Formation energy, electron mean free path at 300 K and electron–phonon coupling constant for a set of crystals that contain gallium

This entry collects 17 crystals that contain gallium. For each one, the formation energy, electron mean free path at 300 K and electron–phonon coupling constant were calculated with r2SCAN, and the runs were done in the unnamed plane-wave code.

| crystal | structure | formation energy (eV/atom) | electron mean free path at 300 K (nm) | electron–phonon coupling λ |
|---|---|---|---|---|
| Ti2Ga | P6_3/mmc | -0.463 | 2.0 | 0.68 |
| Ga4CuIr | I422 | -0.217 | 3.0 | 1.09 |
| GaMo2C | P6_3/mmc | -0.157 | 3.2 | 0.87 |
| V2GaC | R-3m | -0.539 | 5.3 | 0.40 |
| V3Ga2WC2 | P3m1 | -0.465 | 6.0 | 0.33 |
| LaGa3Pt | I4mm | -0.919 | 6.4 | 0.52 |
| La3GaO | Pm-3m | -1.525 | 6.5 | 0.39 |
| AlGaRu2 | P4/mmm | -0.525 | 7.4 | 0.39 |
| Ti2GaN | P6_3/mmc | -1.335 | 7.6 | 0.29 |
| Zr2GaSb3 | P-4m2 | -0.664 | 8.1 | 0.41 |
| Sc3Al3Ga2Ir | P-62m | -0.888 | 10.3 | 0.24 |
| Ga2Au | antifluorite | -0.226 | 11.0 | 0.57 |
| Ti2GaC | P6_3/mmc | -0.888 | 12.1 | 0.18 |
| AlGa2AsN2 | P3m1 | -0.510 | 17.5 | 0.24 |
| GaCu7 | Fm-3m | -0.053 | 24.1 | 0.19 |
| GaNi5As | P4/mmm | -0.286 | 27.0 | 0.07 |
| AlGaCo2 | P4/mmm | -0.363 | 52.3 | 0.08 |

Looking down the table, you will see that a smaller electron–phonon coupling constant mostly comes with a longer electron mean free path at 300 K, although not in every case. There are exceptions, Ga2Au among them. Its electron mean free path at 300 K (11.0 nm) is longer than that of V3Ga2WC2 (6.0 nm), while its electron–phonon coupling constant (0.57) is larger than that of V3Ga2WC2 (0.33). The largest electron–phonon coupling constant in the table belongs to Ga4CuIr, at 1.09. At the other end, GaNi5As has the smallest electron–phonon coupling constant, at 0.07. Calculations of this kind do not tell whether all of these crystals can be made, and some of them exist only on paper.